# Calculated degree of spin polarisation near the Fermi level, maximum atomic spin moment and density of states near the Fermi level for crystals of four elements

The table below lists the degree of spin polarisation near the Fermi level, maximum atomic spin moment and density of states near the Fermi level of 8 crystals of four elements. All values were calculated with r2SCAN in GPAW. A separate method, PBE+D3(BJ), was used to relax the crystal structures before these calculations were made.

<table>
<tr><th>crystal</th><th>degree of spin polarisation (%)</th><th>max. spin moment of an atom (μB)</th><th>DOS within 0.2 eV of the Fermi level (states/eV per atom)</th></tr>
<tr><td>Re2TeSeS2 (P3m1)</td><td>16</td><td>0.6</td><td>0.566</td></tr>
<tr><td>VSn2Se4S2 (C2/m)</td><td>65</td><td>1.4</td><td>0.444</td></tr>
<tr><td>ReWTeS3 (P3m1)</td><td>50</td><td>0.6</td><td>0.291</td></tr>
<tr><td>TiReSeS3 (P3m1)</td><td>71</td><td>0.5</td><td>0.515</td></tr>
<tr><td>V2AsPS6 (Cm)</td><td>100</td><td>1.9</td><td>0.480</td></tr>
<tr><td>NbVTeS3 (P3m1)</td><td>53</td><td>0.9</td><td>0.387</td></tr>
<tr><td>VMoSeS3 (P3m1)</td><td>61</td><td>0.9</td><td>0.179</td></tr>
<tr><td>ReMoSe2S2 (P-6m2)</td><td>60</td><td>0.6</td><td>0.332</td></tr>
</table>

Comparing the density of states near the Fermi level with the degree of spin polarisation near the Fermi level does not show a clear pattern in this table. Re2TeSeS2 has the highest density of states near the Fermi level in the table (0.566 states/eV per atom), while the lowest density of states near the Fermi level belongs to VMoSeS3 (0.179 states/eV per atom). Calculations like these do not show whether all of these crystals can actually be made, and some of them exist only on paper.